**A comparison of defect formation energy and maximum gap near the Fermi level in indium vacancies in crystals that contain nitrogen**

The table gives calculated values of the defect formation energy and maximum gap near the Fermi level for 8 indium vacancies in crystals that contain nitrogen. The calculations were done in VASP 6.6.1 with PBE.

```json
[
  {"crystal": "Sc2AlInN4", "crystal structure": "Pmmm", "defect": "In vacancy, cell of 31 atoms", "defect formation energy (eV)": 3.1, "max. gap near the Fermi level (eV)": 0.812},
  {"crystal": "YSc2InN4", "crystal structure": "I-4m2", "defect": "In vacancy, cell of 31 atoms", "defect formation energy (eV)": 4.0, "max. gap near the Fermi level (eV)": 0.617},
  {"crystal": "ScInN2", "crystal structure": "R-3m", "defect": "In vacancy, cell of 27 atoms", "defect formation energy (eV)": 4.3, "max. gap near the Fermi level (eV)": 2.031},
  {"crystal": "Y3InN4", "crystal structure": "R-3m", "defect": "In vacancy, +1.2% biaxial strain in the (0001) plane, cell of 31 atoms", "defect formation energy (eV)": 4.8, "max. gap near the Fermi level (eV)": 1.145},
  {"crystal": "InAlN2", "crystal structure": "Cm", "defect": "In vacancy (site 3 of 3), cell of 35 atoms", "defect formation energy (eV)": 5.4, "max. gap near the Fermi level (eV)": 0.326},
  {"crystal": "YAlIn2N4", "crystal structure": "P3m1", "defect": "In vacancy (site 2 of 2), +1.5% biaxial strain in the (0001) plane, cell of 31 atoms", "defect formation energy (eV)": 5.7, "max. gap near the Fermi level (eV)": 0.310},
  {"crystal": "AlIn3N4", "crystal structure": "P3m1", "defect": "In vacancy (site 1 of 3), cell of 31 atoms", "defect formation energy (eV)": 5.8, "max. gap near the Fermi level (eV)": 0.236},
  {"crystal": "Al2GaIn3N6", "crystal structure": "Cm", "defect": "In vacancy (site 1 of 3), cell of 35 atoms", "defect formation energy (eV)": 5.9, "max. gap near the Fermi level (eV)": 0.285}
]
```

The In vacancy in ScInN2 has the largest maximum gap near the Fermi level in the table (2.031 eV), while the smallest maximum gap near the Fermi level belongs to the In vacancy in AlIn3N4 (0.236 eV). When the crystals are compared, those with a larger maximum gap near the Fermi level usually show a lower defect formation energy, though there may be exceptions. The In vacancy in ScInN2 departs from this tendency: its maximum gap near the Fermi level is larger than that of the In vacancy in Sc2AlInN4 (2.031 eV against 0.812 eV), yet its defect formation energy is higher (4.3 eV against 3.1 eV). The In vacancy in Y3InN4 and the In vacancy in YSc2InN4 also go against the tendency. Although the In vacancy in Y3InN4 has a larger maximum gap near the Fermi level than the In vacancy in YSc2InN4, at 1.145 eV versus 0.617 eV, the defect formation energy of the In vacancy in Y3InN4 is higher, with 4.8 eV against 4.0 eV for the In vacancy in YSc2InN4. For the crystals that contain aluminium, 5 in total, the mean maximum gap near the Fermi level is 0.394 eV. For the rest it is 1.264 eV.